**Crystals that contain zirconium: calculated shear modulus and formation energy**

All entries in the table below, the shear modulus and formation energy of 14 crystals that contain zirconium, are results of calculations with MACE-MPA-0 performed in MACE.

| crystal | shear modulus (GPa) | formation energy (eV/atom) |
|---|---|---|
| NaZr2BiO6 (C2/m) | 30.6 | −2.6124 |
| SrCaZr2Nb4O16 (C2) | 47.2 | −3.0365 |
| ZrPt7Si8 (Pm) | 50.9 | −0.6417 |
| La4Zr3O12 (R-3) | 67.0 | −3.5827 |
| MgSc2ZrO6 (P2_1/c) | 77.4 | −3.3778 |
| ZrMoS2 (Pmm2) | 79.8 | −0.9196 |
| ZrTaSi (Ima2) | 87.5 | −0.6280 |
| ZrTi2NbSi4 (Pm) | 91.8 | −0.7533 |
| ZrTiCo4Si4 (C2/m) | 96.5 | −0.7290 |
| ZrTi2MoN4 (P4/mmm) | 99.2 | −1.3589 |
| ZrHf2NbN4 (Pmm2) | 109.8 | −1.6095 |
| ZrHf3N4 (Cmmm) | 129.2 | −1.8046 |
| ZrHfTiN3 (C2/c) | 129.9 | −1.7515 |
| LuZrN2 (R-3m) | 161.6 | −1.8718 |

The shear modulus spans a range from 30.6 GPa for NaZr2BiO6 to 161.6 GPa for LuZrN2. No clear connection between the shear modulus and the formation energy emerges from these data. The 5 crystals that contain nitrogen have a mean shear modulus of 125.9 GPa, the others one of 69.9 GPa.